**Calculated mean nearest-neighbour distance, Fermi velocity and density of states near the Fermi level for crystals with the Heusler structure that contain copper**

This table holds the mean nearest-neighbour distance, Fermi velocity and density of states near the Fermi level of 10 crystals with the Heusler structure that contain copper, calculated with PBE in SIESTA.

```
crystal,mean nearest-neighbour distance (Å),mean Fermi velocity (×10⁵ m/s),DOS within 0.2 eV of the Fermi level (states/eV per atom)
Al2CoCu,2.534,5.4,0.5
Al2NiCu,2.539,10.0,0.2
Al2CuRh,2.606,8.5,0.4
AlCu2Au,2.641,12.6,0.3
MgZn2Cu,2.668,12.5,0.2
Zn2CuAu,2.671,14.0,0.2
TiTaCu2,2.680,2.0,1.2
ZrAlCu2,2.704,7.0,0.3
ZrCu2Hg,2.758,5.5,0.3
Cu2AuSn,2.776,11.0,0.3
```

The mean nearest-neighbour distance ranges from 2.534 Å for Al2CoCu to 2.776 Å for Cu2AuSn. Set side by side, the densities of states near the Fermi level and mean nearest-neighbour distances of these crystals show no clear pattern.